Given below are lattice parameter a, Young's modulus and density of 7 crystals of space group F-43m that contain osmium, as calculated with PET-MAD-S 1.6 using UPET.

```
crystal  a (Å)  Young's modulus (GPa)  density (g/cm³)
LuYAuOs  6.904                     99            13.14
YMgScOs  6.883                     85             7.10
LuYAgOs  6.918                     92            11.28
LuYMgOs  6.988                     78             9.31
LuYCuOs  6.758                    100            11.14
LaYMgOs  7.217                     55             7.82
LuYZnOs  6.830                     95            10.83
```

A tendency is seen: as the Young's modulus rises, the density mostly rises with it. Compare YMgScOs (Young's modulus 85 GPa, density 7.10 g/cm³) with LuYMgOs (Young's modulus 78 GPa, density 9.31 g/cm³). YMgScOs has the higher Young's modulus, yet the lower density. Down one group of the periodic table, with all else fixed, the density increases steadily: LuYCuOs 11.14 g/cm³, LuYAgOs 11.28 g/cm³, LuYAuOs 13.14 g/cm³.